The table lists the change in volume per atom and distance to the site's neighbours of 20 point defects in crystals that contain zinc, which we calculate with PBEsol in GPAW.

```
crystal	crystal structure	defect	change in volume (%)	mean distance to neighbours (Å)
Zn8TeS7	P3m1	4.17% Ga	0.9	2.4719
ZnGeAs2	I-42d	Se-doped, +3% biaxial strain in the (001) plane, cell of 32 atoms	0.7	2.5552
TiZnCdPd	Pmm2	25% Al	0.8	2.8328
ZnTe	I-4m2	6.25% Li, +1.5% biaxial strain in the (001) plane	-0.1	2.6712
Zn2Sn3O8	P6_3mc	N-doped, cell of 26 atoms	0.2	2.0842
ZnCdTe2	P-4m2	6.25% Bi	0.3	2.7230
Zn5Cd3S8	P3m1	4.17% Cl	1.6	2.6265
MgZnO2	P3m1	Cl-doped, cell of 36 atoms	4.4	2.4597
ZnCd5Se6	R3	Bi-doped, cell of 24 atoms	2.2	2.9002
ZnAl	WC type	Sn-doped, cell of 36 atoms	2.0	2.8964
Zn	hcp	Ni-doped, cell of 36 atoms	-4.5	2.6337
ZnCu2GeTe4	I-42m	Au-doped, cell of 32 atoms	0.2	2.6825
ZnCdO2	P3m1	Ni-doped, cell of 36 atoms	-0.3	1.9480
K4ZnAs2	R-3m	Cd-doped, cell of 28 atoms	1.4	2.4573
ZnCdTeSe	P3m1	Bi-doped, cell of 32 atoms	1.8	2.9990
Zn3Te2S	P3m1	25% Sb	2.6	2.6165
ZnCdSe2	P3m1	25% Cl	3.8	2.5807
Zn6Te3SeS2	P3m1	16.7% Ga	2.8	2.5165
ZnS	wurtzite	5.56% Ga	1.3	2.4520
Zn4HgTe5	R3m	Al-doped, cell of 30 atoms	1.4	2.6786
```

The distance to the site's neighbours reaches its maximum for Bi-doped ZnCdTeSe (2.9990 Å) and its minimum for Ni-doped ZnCdO2 (1.9480 Å). Across the table, the distance to the site's neighbours gives no clear guide to the change in volume per atom.